**Table of electron affinity, minimum direct gap and ionisation energy: films with (001) faces**

Calculated with PBE in CP2K 2026.2: electron affinity, minimum direct gap and ionisation energy of 12 films with (001) faces. These calculations used structures already relaxed with PBEsol.

```
crystal,crystal structure,film,electron affinity (eV),minimum direct gap (eV),ionisation energy (eV)
GeO2(001),Pbcn,7.2 Å,5.58,1.988,7.569
ZrHfO4(001),P2_1,5.2 Å,1.47,2.405,3.880
LaScO3(001),Pnma,8.5 Å,2.00,3.648,5.615
ZnO(001),rock salt,8.5 Å,4.31,2.255,5.118
BiVO4(001),I4_1/a,11.6 Å,5.09,2.109,7.191
SnF2(001),P4_12_12,8.2 Å,2.06,4.341,5.800
SnO2(001),Pa-3,10.2 Å,6.96,0.604,7.553
ScNbO4(001),P2/c,5.1 Å,4.03,2.847,6.877
GaCl2(001),Pnna,9.5 Å,3.11,3.819,6.915
SiO2(001),P4_32_12,5.3 Å,4.66,3.275,7.925
CaMgO4(001),P2_1/c,5.2 Å,1.30,3.327,4.560
ZnSn2O5(001),Cmcm,15.4 Å,5.72,0.824,6.477
```

The minimum direct gap ranges from 0.604 eV for SnO2(001) to 4.341 eV for SnF2(001). Sorting by minimum direct gap brings out an inverse trend. A larger minimum direct gap generally means a smaller electron affinity. Against the trend, SnF2(001) has a larger minimum direct gap than CaMgO4(001), 4.341 eV against 3.327 eV, and an electron affinity that is larger, 2.06 eV against 1.30 eV. The minimum direct gap of SiO2(001) (3.275 eV) hardly differs from that of CaMgO4(001) (3.327 eV). Their electron affinity, at 4.66 eV and 1.30 eV, differs a good deal.